Table of density and volume per atom, calculated with PBE+D3(BJ) in VASP, covering 14 crystals that contain oxygen. Unlike the other columns, the mean atomic mass follows from the formula alone.

| crystal | structure | density (g/cm³) | volume per atom (Å³) | mean atomic mass (u) |
|---|---|---|---|---|
| C3O | Cm | 2.0 | 10.9 | 13 |
| BPO4 | I-4 | 2.8 | 10.6 | 18 |
| P2CO3 | P6/mmm | 3.1 | 10.8 | 20 |
| Al2O3 | Pmm2 | 3.5 | 9.6 | 20 |
| TiO2 | rutile | 4.2 | 10.5 | 27 |
| TiO2 | P4_2/mnm | 4.2 | 10.5 | 27 |
| LiNbO3 | R3c | 4.7 | 10.5 | 30 |
| CrClO | Pmmn | 3.5 | 16.4 | 34 |
| CuO | C2/c | 6.0 | 10.9 | 40 |
| Sb2O3 | Fd-3m | 5.8 | 16.8 | 58 |
| PbO2 | rutile | 9.1 | 14.5 | 80 |
| Hf2Pd2Se2Br2O3 | P1 | 7.2 | 19.5 | 85 |
| Hf2Pd2Se2Br2O3 | P-1 | 6.6 | 21.5 | 85 |
| PbO | Pmmn | 9.1 | 20.3 | 112 |

The largest volume per atom in the table is that of Hf2Pd2Se2Br2O3 (P-1) (21.5 Å³), the smallest that of Al2O3 (9.6 Å³). Where the volume per atom is larger, the mean atomic mass tends to be higher as well. C3O goes against this: its volume per atom is larger than that of TiO2 (rutile) (10.9 Å³ against 10.5 Å³), yet its mean atomic mass of 13 u is lower than the 27 u of TiO2 (rutile).